Mean nearest-neighbour distance, density and band gap of crystals of three elements, calculated values

We report the mean nearest-neighbour distance, density and band gap of 12 crystals of three elements. Each value was calculated with HSE03, as implemented in VASP 6.6.1.

```json
[
  {"crystal": "HfSiO4", "structure": "I4_1/amd", "mean nearest-neighbour distance (Å)": 1.70, "density (g/cm³)": 7.02, "band gap (eV)": 6.9},
  {"crystal": "AlAgS2", "structure": "P3m1", "mean nearest-neighbour distance (Å)": 2.41, "density (g/cm³)": 4.50, "band gap (eV)": 2.6},
  {"crystal": "AlAgO2", "structure": "P3m1", "mean nearest-neighbour distance (Å)": 1.98, "density (g/cm³)": 6.47, "band gap (eV)": 2.5},
  {"crystal": "HfSiS4", "structure": "I4_1/amd", "mean nearest-neighbour distance (Å)": 2.20, "density (g/cm³)": 4.48, "band gap (eV)": 2.4},
  {"crystal": "AlAgSe2", "structure": "P3m1", "mean nearest-neighbour distance (Å)": 2.55, "density (g/cm³)": 5.67, "band gap (eV)": 1.7},
  {"crystal": "Sc3InN4", "structure": "Cmmm", "mean nearest-neighbour distance (Å)": 2.25, "density (g/cm³)": 5.43, "band gap (eV)": 1.6},
  {"crystal": "Sc3GaN4", "structure": "Cmmm", "mean nearest-neighbour distance (Å)": 2.19, "density (g/cm³)": 4.95, "band gap (eV)": 1.4},
  {"crystal": "Sc3AlN4", "structure": "Cmmm", "mean nearest-neighbour distance (Å)": 2.17, "density (g/cm³)": 4.25, "band gap (eV)": 1.1},
  {"crystal": "CuInS2", "structure": "I-42d", "mean nearest-neighbour distance (Å)": 2.38, "density (g/cm³)": 4.65, "band gap (eV)": 1.1},
  {"crystal": "CuBiS2", "structure": "I-42d", "mean nearest-neighbour distance (Å)": 2.45, "density (g/cm³)": 5.65, "band gap (eV)": 0.9},
  {"crystal": "AlAgTe2", "structure": "P3m1", "mean nearest-neighbour distance (Å)": 2.76, "density (g/cm³)": 6.01, "band gap (eV)": 0.4},
  {"crystal": "Zr2CN", "structure": "P4/mmm", "mean nearest-neighbour distance (Å)": 2.31, "density (g/cm³)": 6.98, "band gap (eV)": 0.0}
]
```

HfSiO4 has the highest density in the table, and Sc3AlN4 has the lowest density. Across these crystals, the mean nearest-neighbour distance does not follow the density in any clear way. Going down the group (Sc3AlN4 4.25 g/cm³, Sc3GaN4 4.95 g/cm³, Sc3InN4 5.43 g/cm³), the density increases at every step.